## Surface energy and maximum atomic spin moment for a set of films with (100) faces

What follows is a table of 10 films with (100) faces with their surface energy and maximum atomic spin moment, each value calculated with PBEsol in SIESTA 5.4.2.

| crystal | crystal structure | film | surface energy (J/m²) | max. spin moment of an atom (μB) |
|---|---|---|---|---|
| Mn2CrSe3(100) | Immm | 3.7 Å | 0.6 | 4.4 |
| YMnO3(100) | Pnma | 11.2 Å | 1.3 | 3.5 |
| FeNi(100) | C2 | 8.1 Å | 2.7 | 2.8 |
| YMn2GeC(100) | Cmcm | 7.4 Å | 2.3 | 2.7 |
| Co4Ni(100) | C2/m | 10.6 Å | 3.2 | 1.9 |
| CoNi4(100) | C2/m | 3.5 Å | 3.1 | 1.8 |
| Rb2CuBr2Cl2(100) | Cmce | 8.1 Å | 0.1 | 0.4 |
| CaCoNiAs2(100) | I-4m2 | 6.0 Å | 1.3 | 0.0 |
| CaCo2P2(100) | I4/mmm | 7.6 Å | 1.7 | 0.0 |
| CaCoNiP2(100) | I-4m2 | 3.8 Å | 1.6 | 0.0 |

If you separate out the 3 crystals that contain manganese, their mean maximum atomic spin moment is 3.5 μB, against 1.0 μB for the remaining ones. As far as this table goes, the maximum atomic spin moment shows no clear dependence on the surface energy.